# Crystals that contain cadmium: minimum direct gaps

This table reports calculated minimum direct gaps for 16 crystals that contain cadmium. The calculations were made with HSE06@PBE in GPAW 26.7.0. I took the structures from an earlier relaxation with PBEsol. The column of mean atomic masses is derived from the formulas alone.

```
crystal,structure,mean atomic mass (u),minimum direct gap (eV)
CdPbS2,Cm,95.93,1.988
BeCd2HgTe4,Pmm2,118.10,1.402
Mg3CdTeS3,P3m1,51.14,1.743
Cd4SiSnO8,C2/m,51.74,1.810
Zn2CdO3,Imm2,48.53,1.729
ZnCd5Se6,R3,91.77,1.528
Ca3CdO4,Cmmm,37.08,4.550
Mg3Cd2O5,Immm,37.77,3.427
ZnCd3Se2S2,P3m1,78.08,1.714
MgCd4O5,I-4,55.39,1.558
Cd3HgS4,P-43m,83.26,1.597
ZrCdO3,R3c,50.33,4.169
Cd3HgS4,P3m1,83.26,1.313
BaCdBiF,P4/nmm,119.43,0.721
Be5CdSe6,P3m1,52.61,2.384
MgCd3Te4,Cm,108.99,1.880
```

At 4.550 eV, the minimum direct gap of Ca3CdO4 is the largest in the set. The smallest minimum direct gap belongs to BaCdBiF, with 0.721 eV. Crystals with a larger minimum direct gap mostly have a lower mean atomic mass. MgCd3Te4 does not fit this tendency: its minimum direct gap is larger than that of MgCd4O5 (1.880 eV against 1.558 eV), yet its mean atomic mass is higher (108.99 u against 55.39 u). ZnCd5Se6 and MgCd4O5 are almost alike in minimum direct gap, at 1.528 eV and 1.558 eV, while their mean atomic mass differs clearly, being 91.77 u for ZnCd5Se6 and 55.39 u for MgCd4O5. The 6 crystals that contain oxygen have a mean minimum direct gap of 2.874 eV, and the others one of 1.627 eV.